### Computed formation energy and minimum optical phonon frequency in crystals of three elements

Here we consider 11 crystals of three elements and report their formation energy and minimum optical phonon frequency, which were calculated at the PET-MAD-S 1.6 level with UPET 0.3.1.

| crystal | structure | formation energy (eV/atom) | min. optical phonon at Γ (cm⁻¹) |
|---|---|---|---|
| ZrTi2N3 | Immm | -1.93 | 183.1 |
| BaLiF3 | cubic perovskite | -3.84 | 142.6 |
| Sr3SeS2 | P-3m1 | -2.47 | 82.5 |
| AlGaTe3 | C2/m | -0.39 | -42.3 |
| CsNa2S3 | Amm2 | -1.00 | -43.5 |
| Pt4GeSn | P-6m2 | -0.29 | -57.8 |
| ZnPb3Te4 | Cmmm | -0.41 | -58.1 |
| Zr2GeSn | P3m1 | 0.01 | -60.5 |
| HfNb2N3 | C2/m | -1.43 | -130.6 |
| Na4LiH5 | I4/mmm | -0.27 | -212.2 |
| TiSiC | Cmmm | -0.10 | -229.6 |

At one end of the range stands ZrTi2N3, with a minimum optical phonon frequency of 183.1 cm⁻¹, and at the other TiSiC, with -229.6 cm⁻¹. Crystals with a higher minimum optical phonon frequency tend to have a lower formation energy. Among the departures from this tendency is AlGaTe3. Its minimum optical phonon frequency of -42.3 cm⁻¹ exceeds the -130.6 cm⁻¹ of HfNb2N3, whereas its formation energy (-0.39 eV/atom) is higher than the -1.43 eV/atom found for HfNb2N3.

Negative numbers in the phonon table follow a common convention: they denote imaginary frequencies. A structure with an imaginary frequency is not stable in the form considered here.